Computed lattice parameter c, band gap and mean nearest-neighbour distance, crystals with the rutile structure that contain fluorine

The table lists the lattice parameter c, band gap and mean nearest-neighbour distance of 7 crystals with the rutile structure that contain fluorine, calculated with PBEsol in Quantum ESPRESSO.

```
crystal,c (Å),band gap (eV),mean nearest-neighbour distance (Å)
PbF2,3.890,3.632,2.44
SnF2,3.797,2.483,2.36
CdF2,3.512,2.705,2.22
PdF2,3.468,0.000,2.09
MnF2,3.274,2.035,2.08
MgF2,3.063,6.879,1.99
BeF2,2.541,9.028,1.70
```

The lattice parameter c and the mean nearest-neighbour distance give the same sequence of crystals, with no deviations. PbF2 has the largest mean nearest-neighbour distance in the table, 2.44 Å, and BeF2 the smallest, 1.70 Å.